Here we present maximum gap near the Fermi level and maximum shift of a host atom for 9 point defects in crystals that contain selenium, all calculated with GFN1-xTB in tblite 0.8.0.

| crystal | crystal structure | defect | max. gap near the Fermi level (eV) | max. shift of a host atom (Å) |
|---|---|---|---|---|
| W3Se2S4 | P3m1 | Se interstitial, cell of 37 atoms | 1.04 | 1.585 |
| WSe2 | P6_3/mmc | F interstitial, cell of 25 atoms | 1.09 | 1.000 |
| Pt4Se7S | – | Pt vacancy (site 3 of 3), sheet, cell of 23 atoms | 0.51 | 0.780 |
| W5Se4S6 | Cm | Se interstitial, cell of 31 atoms | 0.73 | 0.509 |
| Mo5Te2Se8 | – | Te vacancy (site 2 of 2), sheet, cell of 29 atoms | 0.54 | 0.354 |
| PtSeS | – | S-on-Pt antisite, sheet, cell of 36 atoms | 1.15 | 0.166 |
| WSeS | P-3m1 | S vacancy (site 1 of 2), cell of 35 atoms | 0.64 | 0.121 |
| W4Se7S | P3m1 | H interstitial, cell of 37 atoms | 0.54 | 0.075 |
| WMoSe4 | P-6m2 | W-on-Mo antisite, +0.75% biaxial strain in the (0001) plane, cell of 24 atoms | 1.17 | 0.036 |

Across these crystals, the maximum shift of a host atom gives little guide to the maximum gap near the Fermi level. The maximum shift of a host atom is largest for the Se interstitial in W3Se2S4 (1.585 Å) and smallest for the W-on-Mo antisite in WMoSe4 (0.036 Å).